The table below lists the effective electron mass and band gap of 8 crystals of four elements, all calculated with PW91 in SIESTA. Structural relaxation had already been done with PBEsol, and the calculations use those structures.

| crystal | electron mass (mₑ) | band gap (eV) |
|---|---|---|
| Sr2HfSnO6 (P4/m) | 0.45 | 3.39 |
| Hf2NiPtSn2 (R3m) | 0.79 | 0.62 |
| LaAgW2O8 (C2/m) | 1.57 | 2.80 |
| Sr2ZrSnO6 (P4/m) | 0.44 | 3.19 |
| SrCaZr2O6 (Pmm2) | 0.64 | 3.31 |
| Li2TaNbO6 (C2) | 1.83 | 3.74 |
| Sr2TiSnO6 (P4/m) | 0.45 | 2.53 |
| BaNi2N2O8 (R-3) | 7.00 | 1.34 |

Among these crystals, the largest effective electron mass belongs to BaNi2N2O8 (7.00 mₑ) and the smallest effective electron mass to Sr2ZrSnO6 (0.44 mₑ). Comparing band gap with effective electron mass across the table reveals no clear pattern. The effective electron mass shows no steady trend through Sr2TiSnO6 0.45 mₑ, Sr2ZrSnO6 0.44 mₑ, Sr2HfSnO6 0.45 mₑ, where a single element descends its group.